Results for crystals of space group F-43m: band gaps

Below are 9 crystals of space group F-43m. Their band gaps come from calculations with r2SCAN, run in GPAW. The crystal structures were relaxed beforehand with PBE, a different method from the one used for these values. Keep in mind that the mean atomic mass is fixed by the formula. It is not an outcome of the calculations.

| crystal | band gap (eV) | mean atomic mass (u) |
|---|---|---|
| TiAlWMo | 0.00 | 88.7 |
| CaHg5 | 0.00 | 173.8 |
| TiSiO4 | 4.49 | 23.3 |
| LaYAl4 | 0.00 | 56.0 |
| SiCO4 | 6.31 | 17.3 |
| GaAlAs2 | 1.13 | 61.6 |
| ZrSiO4 | 5.44 | 30.6 |
| ScZnAlPd | 0.00 | 60.9 |
| HfSiO4 | 5.36 | 45.1 |

Compare the columns for band gap and mean atomic mass. Where the band gap is larger, the mean atomic mass is mostly lower. The tendency does not hold everywhere. Take GaAlAs2 and LaYAl4. The band gap of GaAlAs2 is 1.13 eV and that of LaYAl4 is 0.00 eV, so GaAlAs2 has the larger band gap. Even so, the mean atomic mass of GaAlAs2 is higher than that of LaYAl4, 61.6 u compared with 56.0 u.

The band gap has no steady direction along TiSiO4 4.49 eV, ZrSiO4 5.44 eV, HfSiO4 5.36 eV, even though each step only replaces one element by the next one down its group. The 4 crystals that contain oxygen have a mean band gap of 5.40 eV. For the rest, the mean is 0.23 eV.